# Crystals that contain tellurium: band gap and effective hole mass

The table below lists the band gap and effective hole mass of 9 crystals that contain tellurium, as calculated with PBEsol in FLEUR. Before the calculations, the structures were relaxed with PBE.

| crystal | structure | band gap (eV) | hole mass (mₑ) |
|---|---|---|---|
| NaAgTe | P4/nmm | 0.327 | 0.15 |
| Cd2TeS | P-4m2 | 0.339 | 0.13 |
| Zn2TeSe | P3m1 | 0.359 | 0.17 |
| Pb4Te2SeS | Pmm2 | 0.403 | 0.12 |
| NaCuTe | P4/nmm | 0.515 | 0.22 |
| GaInHgTe4 | I-4 | 0.532 | 0.15 |
| Y4TeSeO4 | Cmmm | 1.553 | 0.55 |
| CsRbTeBr6 | F-43m | 2.075 | 1.94 |
| NaLiTe | P4/nmm | 2.167 | 0.46 |

At the upper end of the range of effective hole masses stands CsRbTeBr6 with 1.94 mₑ, and at the lower end Pb4Te2SeS with 0.12 mₑ. A larger effective hole mass is usually accompanied by a larger band gap in this table. An exception is NaAgTe compared with Pb4Te2SeS. Its effective hole mass is larger: 0.15 mₑ versus 0.12 mₑ. Its band gap is smaller: 0.327 eV versus 0.403 eV.

With PBEsol, band gaps typically come out smaller than measured.